**Crystals that contain mercury and their calculated mean nearest-neighbour distance, density and formation energy**

We calculated the mean nearest-neighbour distance, density and formation energy of 7 crystals that contain mercury with PBE, using VASP, and the results are collected in the following table. The mean atomic mass is not a calculated quantity but follows directly from the chemical formula.

| crystal | structure | mean nearest-neighbour distance (Å) | density (g/cm³) | formation energy (eV/atom) | mean atomic mass (u) |
|---|---|---|---|---|---|
| CuHgH2O2 | P-4m2 | 1.4752 | 7.1 | −0.315 | 49.69 |
| Cu2HgSiTe4 | I-4 | 2.6247 | 6.2 | −0.096 | 108.27 |
| HgPbO2 | Pmma | 2.3757 | 10.8 | −0.550 | 109.95 |
| BeCd2Hg2Te5 | R3m | 2.7450 | 6.3 | −0.255 | 127.30 |
| Cd3Hg3Te4Se2 | P3m1 | 2.7949 | 6.5 | −0.329 | 133.95 |
| Hg5Te2S3 | I-4m2 | 2.6938 | 7.3 | −0.117 | 135.43 |
| Hg7Te5Se2 | R3m | 2.8084 | 7.4 | −0.164 | 157.15 |

The mean nearest-neighbour distance tends to be larger where the mean atomic mass is higher, although the trend is not strict. Not all crystals follow this pattern. The mean atomic mass is higher for HgPbO2 (109.95 u) than for Cu2HgSiTe4 (108.27 u), whereas the mean nearest-neighbour distance of HgPbO2 (2.3757 Å) is smaller than that of Cu2HgSiTe4 (2.6247 Å). Volumes obtained with PBE tend to exceed measured ones slightly, so the corresponding densities are expected to be somewhat low.